# Computed mean nearest-neighbour distance, density and lattice parameter c for crystals of space group I-42d that contain arsenic

Listed below are 8 crystals of space group I-42d that contain arsenic together with their mean nearest-neighbour distance, density and lattice parameter c. These quantities were computed at the LDA level, and SIESTA 5.4.2 was used for all calculations.

\begin{tabular}{lrrr}
\hline
crystal & mean nearest-neighbour distance (Å) & density (g/cm³) & c (Å) \\
\hline
MgSiAs2 & 2.41 & 3.6 & 10.57 \\
CdSiAs2 & 2.43 & 5.2 & 10.95 \\
ZnGeAs2 & 2.44 & 5.3 & 11.18 \\
GaAlAs2 & 2.44 & 4.6 & 11.29 \\
CdGeAs2 & 2.48 & 5.7 & 11.29 \\
SiSnAs2 & 2.50 & 5.3 & 7.96 \\
SiPbAs2 & 2.51 & 6.6 & 8.01 \\
CdSnAs2 & 2.61 & 5.7 & 11.97 \\
\hline
\end{tabular}

On the whole, crystals with a larger mean nearest-neighbour distance are found to have a higher density. Contrary to this tendency, GaAlAs2 has a larger mean nearest-neighbour distance than CdSiAs2 (2.44 Å against 2.43 Å), while its density is lower (4.6 g/cm³ against 5.2 g/cm³). The highest density in the table is found for SiPbAs2 (6.6 g/cm³), and the lowest for MgSiAs2 (3.6 g/cm³).

It is generally found that LDA gives volumes slightly below the measured values and, correspondingly, densities slightly above them.